### Sheets that contain sulfur: mean nearest-neighbour distance, electron affinity and ionisation energy

I ran r2SCAN+rVV10 calculations in VASP on 11 sheets that contain sulfur, and the table below collects their mean nearest-neighbour distance, electron affinity and ionisation energy.

```
crystal	form	mean nearest-neighbour distance (Å)	electron affinity (eV)	ionisation energy (eV)
GeS	4 layers	2.419	3.572	4.995
PdS2	2 layers	2.164	4.501	5.341
WS2	turned 180°, S over W	2.408	3.959	5.521
MnPS3	single layer	2.143	4.847	5.717
CrPS4	2 layers	2.099	4.762	6.101
Sc2Ge2S5	2 layers	2.589	5.031	6.106
VSnS4	2 layers	2.410	6.339	6.402
Ti3SnS8	single layer	2.448	6.332	6.428
Pt2SnS6	single layer	2.409	4.463	6.712
ZrSnS4	3 layers	2.557	6.301	6.869
SnS2	3 layers	2.571	5.172	7.064
```

For electron affinity, the range runs from 3.572 eV for GeS up to 6.339 eV for VSnS4. On the whole, the electron affinity follows the ionisation energy: a higher ionisation energy mostly comes with a larger electron affinity. Pt2SnS6 and MnPS3 do not fit the tendency. With 6.712 eV against 5.717 eV, Pt2SnS6 has the higher ionisation energy, while its electron affinity of 4.463 eV is smaller than the 4.847 eV of MnPS3. The crystals that contain tin, 5 in number, average 5.721 eV in electron affinity, while the rest average 4.445 eV.